We used UPET with PET-OMat-S+D3(BJ) to calculate the lattice thermal conductivity at 300 K and minimum optical phonon frequency of 6 crystals of two elements. The table shows what came out.

\begin{tabular}{lrrr}
\hline
crystal & structure & lattice thermal conductivity at 300 K (W/(m K)) & min. optical phonon at Γ (cm⁻¹) \\
\hline
WSe2 & P6\_3/mmc & 34.48 & 22.13 \\
WS2 & P6\_3/mmc & 127.42 & 22.69 \\
MoSe2 & P6\_3/mmc & 29.68 & 24.96 \\
BaSe3 & Cmcm & 0.63 & 39.97 \\
CdCl2 & R-3m & 2.50 & 123.59 \\
SiO2 & P3\_121 & 8.14 & 124.98 \\
\hline
\end{tabular}

In general, the lattice thermal conductivity at 300 K goes down as the minimum optical phonon frequency goes up, although not in every case. This does not hold for SiO2 and BaSe3, though: the minimum optical phonon frequency of SiO2 is higher (124.98 cm⁻¹ compared with 39.97 cm⁻¹), yet its lattice thermal conductivity at 300 K is higher than that of BaSe3 (8.14 W/(m K) compared with 0.63 W/(m K)). Looking at the minimum optical phonon frequency, the two ends are SiO2 (124.98 cm⁻¹) and WSe2 (22.13 cm⁻¹).